## Crystals that contain iron: net spin moment per atom and band gap

The table gives calculated net spin moment per atom and band gap for 7 crystals that contain iron. The calculations were done in VASP at the SCAN level. Before these calculations, the crystal structures had been relaxed with rev-vdW-DF2. The mean atomic mass in the table is not a calculated result, since it follows directly from the formula.

| crystal | structure | mean atomic mass (u) | net moment per atom (μB) | band gap (eV) |
|---|---|---|---|---|
| FeCuSO | P4/nmm | 41.86 | 1.2 | 0.00 |
| FeCuTeO | P4/nmm | 65.75 | 1.1 | 0.00 |
| FeTe2 | P6_3/mmc | 103.68 | 0.7 | 0.00 |
| InFePI | P4mm | 82.13 | 0.6 | 0.00 |
| CrFeI3Br3 | R3 | 91.03 | 0.2 | 0.67 |
| CrFeBr3Cl3 | R3 | 56.74 | 0.2 | 1.12 |
| FeClO | P2/c | 35.76 | 0.0 | 1.06 |

Of all the crystals in the table, FeCuSO has the largest net spin moment per atom (1.2 μB) and FeClO the smallest (0.0 μB). Most of the time, the crystals whose net spin moment per atom is larger are the ones whose band gap is smaller. One case that goes against this is CrFeBr3Cl3 compared with FeClO. With a net spin moment per atom of 0.2 μB against 0.0 μB, CrFeBr3Cl3 has the larger net spin moment per atom, but its band gap of 1.12 eV is larger than the 1.06 eV of FeClO.

Keep in mind that these calculations cannot show whether every one of these crystals can be made. Some are only known on paper.